**Crystals of the WC type: Fermi velocity, lattice parameter c and formation energy**

The 9 crystals of the WC type in this table are compared by Fermi velocity, lattice parameter c and formation energy. The calculations used PBEsol and were run in VASP.

<table>
<tr><th>crystal</th><th>mean Fermi velocity (×10⁵ m/s)</th><th>c (Å)</th><th>formation energy (eV/atom)</th></tr>
<tr><td>CdHg</td><td>12.186</td><td>4.5742</td><td>0.00</td></tr>
<tr><td>LiAl</td><td>9.324</td><td>4.6008</td><td>-0.10</td></tr>
<tr><td>FePt</td><td>4.075</td><td>4.3061</td><td>-0.09</td></tr>
<tr><td>CuRu</td><td>3.709</td><td>4.2976</td><td>0.34</td></tr>
<tr><td>TiZn</td><td>3.611</td><td>4.7414</td><td>-0.04</td></tr>
<tr><td>AgRu</td><td>3.367</td><td>4.7270</td><td>0.59</td></tr>
<tr><td>AuRu</td><td>3.266</td><td>4.5959</td><td>0.52</td></tr>
<tr><td>HfCr</td><td>3.173</td><td>4.3022</td><td>0.53</td></tr>
<tr><td>MgCo</td><td>2.429</td><td>4.2381</td><td>0.35</td></tr>
</table>

- The formation energy ranges from -0.10 eV/atom for LiAl to 0.59 eV/atom for AgRu.
- In most of the table, where the Fermi velocity is higher, the formation energy is lower.
- Compare AgRu (Fermi velocity 3.367 ×10⁵ m/s, formation energy 0.59 eV/atom) with MgCo (Fermi velocity 2.429 ×10⁵ m/s, formation energy 0.35 eV/atom). The Fermi velocity is higher for AgRu, but the formation energy is higher, contrary to the tendency.
- Of the crystals in the table, 3 contain ruthenium. Their mean formation energy is 0.48 eV/atom, against 0.11 eV/atom for the remaining crystals.